Each of the 6 point defects in crystals that contain sulfur in the table was calculated with r2SCAN+rVV10 using the unnamed plane-wave code, and the columns give their maximum gap near the Fermi level, change in volume per atom and distance to the site's neighbours.

```
crystal     crystal structure                      defect  max. gap near the Fermi level (eV)  change in volume (%)  mean distance to neighbours (Å)
Bi2Te2S                  R-3m  Sb-doped, cell of 35 atoms                                0.42                  -1.1                            2.983
Ge8Se7S                    Pm  Br-doped, cell of 32 atoms                                1.00                  -0.7                            2.901
CdCuAgSiS4                I-4  Au-doped, cell of 32 atoms                                1.15                  -0.7                            2.495
SnS2                   P6_3mc                      25% Hf                                1.45                  -0.5                            2.547
InAgS2                  I-42d  Pb-doped, cell of 32 atoms                                0.59                   1.4                            2.677
GeSnS3                 P2_1/c  Br-doped, cell of 40 atoms                                0.63                   1.6                            2.668
```

- The distance to the site's neighbours and the maximum gap near the Fermi level run roughly against each other: a larger distance to the site's neighbours usually comes with a smaller maximum gap near the Fermi level.
- An exception is found in Br-doped Ge8Se7S and Pb-doped InAgS2, where the crystal with the larger distance to the site's neighbours, Br-doped Ge8Se7S (2.901 Å against 2.677 Å), has the larger maximum gap near the Fermi level, 1.00 eV against 0.59 eV.
- The largest maximum gap near the Fermi level in the table belongs to SnS2 with 25% Hf (1.45 eV), the smallest to Sb-doped Bi2Te2S (0.42 eV).